# Density of states near the Fermi level and work function of films that contain selenium: calculated values

Calculations with r2SCAN in the unnamed plane-wave code provided the density of states near the Fermi level and work function of the 9 films that contain selenium collected in the following table. The calculations rest on crystal structures obtained beforehand by relaxation with PBE.

```json
[
  {"crystal": "Ti2SeS(100)", "crystal structure": "Imm2", "film": "8.4 Å", "DOS within 0.2 eV of the Fermi level (states/eV per atom)": 0.6, "work function (eV)": 3.772},
  {"crystal": "Cu2GeSe3(100)", "crystal structure": "Imm2", "film": "6.1 Å", "DOS within 0.2 eV of the Fermi level (states/eV per atom)": 0.4, "work function (eV)": 5.298},
  {"crystal": "Cu3SbSe4(100)", "crystal structure": "I-42m", "film": "14.3 Å", "DOS within 0.2 eV of the Fermi level (states/eV per atom)": 0.5, "work function (eV)": 5.198},
  {"crystal": "Nb2Se3(010)", "crystal structure": "P2_1/m", "film": "6.9 Å", "DOS within 0.2 eV of the Fermi level (states/eV per atom)": 0.4, "work function (eV)": 4.959},
  {"crystal": "Cu3Se2(100)", "crystal structure": "P-42_1m", "film": "9.6 Å", "DOS within 0.2 eV of the Fermi level (states/eV per atom)": 0.7, "work function (eV)": 5.663},
  {"crystal": "TiSe(001)", "crystal structure": "–", "film": "9 Å, Se at the surface", "DOS within 0.2 eV of the Fermi level (states/eV per atom)": 1.0, "work function (eV)": 3.949},
  {"crystal": "V2SeO3(100)", "crystal structure": "–", "film": "9 Å, Se at the surface", "DOS within 0.2 eV of the Fermi level (states/eV per atom)": 0.3, "work function (eV)": 5.480},
  {"crystal": "PdSe2(111)", "crystal structure": "Pa-3", "film": "7.3 Å", "DOS within 0.2 eV of the Fermi level (states/eV per atom)": 0.7, "work function (eV)": 5.646},
  {"crystal": "PtTeSe(11-20)", "crystal structure": "P3m1", "film": "7.8 Å", "DOS within 0.2 eV of the Fermi level (states/eV per atom)": 0.6, "work function (eV)": 5.058}
]
```

Of all the entries, TiSe(001) shows the highest density of states near the Fermi level (1.0 states/eV per atom), while V2SeO3(100) shows the lowest density of states near the Fermi level (0.3 states/eV per atom). In the present set, the density of states near the Fermi level offers no clear indication of the work function.